## Computed net spin moment per atom and work function for films that contain nickel

For 13 films that contain nickel, the net spin moment per atom and work function were calculated with revPBE using SIESTA. The results are tabulated below. Geometry: relaxed with PBEsol prior to the calculations recorded here.

```
crystal         crystal structure                     film  net moment per atom (μB)  work function (eV)
Fe4Ni(100)                   C2/m                   11.5 Å                       2.2                3.63
Fe3Ni(111)             Cu3Au type                    6.1 Å                       2.2                4.63
Fe2Ni3Pt3(111)                  –   8 Å, Pt at the surface                       1.1                5.11
VNi2Si3(111)                    –   12 Å, V at the surface                       0.2                3.16
CrNi3(100)                 I4/mmm                    3.5 Å                       0.6                4.27
Mn2CoNiP2(010)             P2_1/m                    3.4 Å                       1.2                4.24
NiCu(100)                    C2/m                   16.2 Å                       0.1                4.86
CoNiPd(11-20)                P3m1                    5.2 Å                       1.0                4.08
MnNi(110)               CsCl type                   10.1 Å                       2.2                4.30
FeNi3(111)                      –   8 Å, Ni at the surface                       1.2                4.62
FeCoNi(100)                  I4mm                    6.1 Å                       1.7                3.76
MnCoNiPd(110)                Pmm2                    6.4 Å                       1.7                4.46
TiNi2Si3(111)                   –  12 Å, Ti at the surface                       0.0                2.28
```

The 5 crystals that contain iron had a mean net spin moment per atom of 1.7 μB. The others had a mean of 0.9 μB. In this table, knowing the net spin moment per atom of a crystal said little about its work function.